The table lists the distance to the site's neighbours, substitution energy and change in volume per atom of 8 point defects in crystals that contain niobium, calculated with PBE+D3(BJ) in the unnamed code.

```
crystal    crystal structure                      defect  mean distance to neighbours (Å)  substitution energy (eV)  change in volume (%)
NbW2Se2S4                 Cm   I-doped, cell of 27 atoms                            2.700                       1.1                 4.017
NbWTe4                    Cm   P-doped, cell of 36 atoms                            2.433                       0.4                -0.928
NbMoSe2S2              P-6m2  As-doped, cell of 24 atoms                            2.651                       1.5                -0.833
NbSbS4                 P-6m2   W-doped, cell of 24 atoms                            2.444                       1.0                -0.247
NbSnTe4                 P2/m  Pt-doped, cell of 24 atoms                            2.716                      -0.1                -1.798
NbWSe4                 P-6m2  Bi-doped, cell of 24 atoms                            2.782                       3.9                 5.067
NbW2MoSe8               P3m1  Sb-doped, cell of 48 atoms                            2.680                       4.3                 2.037
NbWSeS3                 P3m1  Bi-doped, cell of 24 atoms                            2.725                       4.8                 3.836
```

The change in volume per atom mostly increases with the substitution energy, so a higher substitution energy usually means a larger change in volume per atom. The tendency does not hold for Sb-doped NbW2MoSe8 and I-doped NbW2Se2S4. Although Sb-doped NbW2MoSe8 has a higher substitution energy, 4.3 eV compared with 1.1 eV, its change in volume per atom of 2.037 % is smaller than the 4.017 % of I-doped NbW2Se2S4. Averaged over the 5 crystals that contain selenium, the substitution energy is 3.1 eV, against 0.4 eV for the rest.

Only neutral defects are treated. The energies assume that atoms are exchanged with the pure elements.